Listed here are 6 crystals of space group P6_3mc together with their lattice parameters a. The values were computed with PBE in the unnamed code. The mean atomic mass requires no calculation of the kind described here. It is fixed by the formula.

| crystal | a (Å) | mean atomic mass (u) |
|---|---|---|
| PbI2 | 4.67 | 153.7 |
| CdI2 | 4.33 | 122.1 |
| ZnS | 3.85 | 48.7 |
| SnS2 | 3.70 | 60.9 |
| SnCl | 3.50 | 77.1 |
| SiC | 3.10 | 20.0 |

In general, the mean atomic mass is higher where the lattice parameter a is larger. ZnS and SnCl do not follow the tendency. The lattice parameter a is 3.85 Å for ZnS and 3.50 Å for SnCl, so larger for ZnS, while the mean atomic mass of ZnS (48.7 u) is lower than that of SnCl (77.1 u). Of all entries, PbI2 has the largest lattice parameter a (4.67 Å) and SiC the smallest (3.10 Å).